This table gives volume per atom and maximum zone-centre phonon frequency without LO shift for 8 crystals with the antifluorite structure. The values are not measured. They were calculated with r2SCAN, using the unnamed plane-wave code.

| crystal | volume per atom (Å³) | max. phonon at Γ, no LO shift (cm⁻¹) |
|---|---|---|
| Li2O | 7.968 | 550.59 |
| Co2P | 11.092 | 415.05 |
| Be2Ge | 12.812 | 376.13 |
| V2Ni | 14.224 | 236.26 |
| Li2S | 15.357 | 379.93 |
| Al2Pt | 17.132 | 297.20 |
| Mg2Si | 21.215 | 284.53 |
| In2Ag | 24.119 | 128.12 |

Li2O has the highest maximum zone-centre phonon frequency without LO shift, 550.59 cm⁻¹. In2Ag has the lowest, 128.12 cm⁻¹. The table shows a tendency for the maximum zone-centre phonon frequency without LO shift to decrease as the volume per atom increases. Some crystals do not fit this tendency. Al2Pt and V2Ni do not follow this tendency. Al2Pt has the larger volume per atom (17.132 Å³ against 14.224 Å³), but its maximum zone-centre phonon frequency without LO shift is higher (297.20 cm⁻¹ against 236.26 cm⁻¹).